We calculated minimum direct gaps for 18 crystals of space group C2/m that contain oxygen. The method was G0W0@PBE and the program was VASP. The results are collected in the table below. The atomic positions and cell shapes had already been relaxed with PBE. The present calculations start from those structures. Unlike the other columns, the mean atomic mass was not computed. It is simply read off from the formula.

```
crystal    minimum direct gap (eV)  mean atomic mass (u)
InAu7O4                        1.0                 129.8
LaTaPb2O6                      2.5                  83.0
Ba2TaBiO6                      3.5                  76.1
Ba2LaNbO6                      4.5                  60.2
Hf3SiO8                        4.3                  57.6
InCu7O4                        0.7                  52.0
HfSiSn2O8                      3.7                  47.7
In2Ge2O7                       3.2                  44.3
ZrHfTi2O8                      3.6                  41.1
Y2Si2O7                        6.9                  31.5
MgZnO2                         4.0                  30.4
MgGeO3                         5.0                  29.0
Si3SnO8                        5.3                  27.6
Li5TaO5                        5.9                  26.9
Ti3SiO8                        2.8                  25.0
Si3GeO8                        6.2                  23.7
MgSiO3                         7.5                  20.1
MgH4Cl2O2                      8.5                  14.6
```

- Most crystals with a higher mean atomic mass have a smaller minimum direct gap. This is a tendency, not a strict rule.
- Ba2LaNbO6 and Ti3SiO8 go against this tendency. Ba2LaNbO6 has the higher mean atomic mass of the two (60.2 u and 25.0 u), but its minimum direct gap of 4.5 eV is larger than that of Ti3SiO8, which is 2.8 eV.
- Of the crystals in the table, 3 contain indium. These have a mean minimum direct gap of 1.6 eV. The other crystals have a mean of 4.9 eV.
- For the minimum direct gap, the two ends of the range are MgH4Cl2O2 and InCu7O4. MgH4Cl2O2 sits at the top with 8.5 eV, and InCu7O4 sits at the bottom with 0.7 eV.